Calculations with GPAW at the RPBE level yielded the densities reported below for 16 crystals of two elements. The column of mean atomic masses is derived from the formulas and is not a result of the calculations.

| crystal | structure | density (g/cm³) | mean atomic mass (u) |
|---|---|---|---|
| TiC | rock salt | 4.8 | 29.94 |
| NbC | rock salt | 7.7 | 52.46 |
| NiO | rock salt | 6.2 | 37.35 |
| NbRh | P4/mmm | 10.1 | 97.91 |
| HfC | rock salt | 12.3 | 95.25 |
| NbW | rock salt | 11.8 | 138.37 |
| MgO | rock salt | 3.4 | 20.15 |
| GaN | wurtzite | 5.6 | 41.87 |
| CoO | rock salt | 6.3 | 37.47 |
| NaBi | P4/mmm | 6.3 | 115.98 |
| AlAs | zinc blende | 3.5 | 50.95 |
| YHg | CsCl type | 9.0 | 144.75 |
| WC | WC type | 15.3 | 97.93 |
| BeTe | zinc blende | 4.8 | 68.31 |
| LiHg | CsCl type | 8.6 | 103.77 |
| TiNi | CsCl type | 6.3 | 53.28 |

The density and the mean atomic mass tend to increase together, so that crystals whose density is higher mostly show a higher mean atomic mass. This trend does not hold for every pair, however. Of CoO and BeTe, CoO has the higher density (6.3 g/cm³ against 4.8 g/cm³), yet its mean atomic mass (37.47 u) is lower than that of BeTe (68.31 u). Despite heavier atoms, BeTe is less dense than CoO. The reason is its larger volume per atom, 23.39 Å³ compared with 9.95 Å³ for CoO. A similar density, 6.2 g/cm³ for NiO and 6.3 g/cm³ for NaBi, does not imply a similar mean atomic mass: the values are 37.35 u and 115.98 u. The highest density in the table is found for WC, at 15.3 g/cm³, and the lowest for MgO, at 3.4 g/cm³. Averaged over the 4 crystals that contain carbon, the density is 10.0 g/cm³, compared with 6.8 g/cm³ for the others.